Here you will find calculated values of the density of states near the Fermi level and maximum shift of a host atom for 18 point defects in crystals that contain cobalt. The calculations were done with PBEsol in VASP.

```
crystal,crystal structure,defect,DOS within 0.4 eV of the Fermi level (states/eV per atom),max. shift of a host atom (Å)
Fe3Co2Ni,P4/mmm,"Co-on-Ni antisite, cell of 24 atoms",1.0,0.02
Fe2Co3Ni3,P4mm,"Co-on-Fe antisite (next to 8 Co and 4 Ni), cell of 32 atoms",1.0,0.02
Fe3Co3O8,R-3m,"Fe-on-Co antisite (6-fold site), cell of 28 atoms",0.8,0.03
TiCoNiSi6,P3m1,"Ni-on-Co antisite, cell of 36 atoms",0.3,0.03
CoCu,R-3m,"Co vacancy, cell of 31 atoms",1.0,0.04
Al2CoRh,P4/mmm,"Co vacancy, cell of 31 atoms",0.3,0.05
Al3CoNiRh,Immm,"Rh-on-Co antisite (site 2 of 2), cell of 24 atoms",0.5,0.06
AlCo,CsCl type,"Co vacancy, cell of 31 atoms",0.4,0.06
TiCo2,cubic Laves,"Ti-on-Co antisite, cell of 24 atoms",1.3,0.09
TaNbCo6,P-6m2,"Co vacancy (site 1 of 2), cell of 23 atoms",1.1,0.09
CoNi2Si6,P-3m1,"Co-on-Si antisite (next to 3 Co, 1 Ni and 6 Si), cell of 36 atoms",0.3,0.10
V2CoNiSi2,R3m,"V-on-Si antisite (next to 1 Co and 3 Ni), cell of 24 atoms",0.6,0.11
TaNbCo4,F-43m,"Nb-on-Co antisite, cell of 24 atoms",1.3,0.11
Al4Co2PtRu,Cmmm,"Al-on-Pt antisite, −1.5% biaxial strain in the (001) plane, cell of 32 atoms",0.4,0.13
CoRuSi2Sb2,R3m,"Ru-on-Sb antisite (next to 1 Co, 3 Ru and 6 Si), cell of 24 atoms",0.5,0.22
Co2NiS4,spinel,"Ni-on-S antisite, cell of 28 atoms",0.7,0.22
ZrCo2,cubic Laves,"Co-on-Zr antisite, cell of 24 atoms",1.3,0.22
CoNiSi4,R-3m,"O interstitial, cell of 25 atoms",0.2,0.49
```

Comparing the maximum shift of a host atom with the density of states near the Fermi level across the table, no clear pattern appears. The mean maximum shift of a host atom is 0.02 Å for the 3 crystals that contain iron and 0.13 Å for all the others.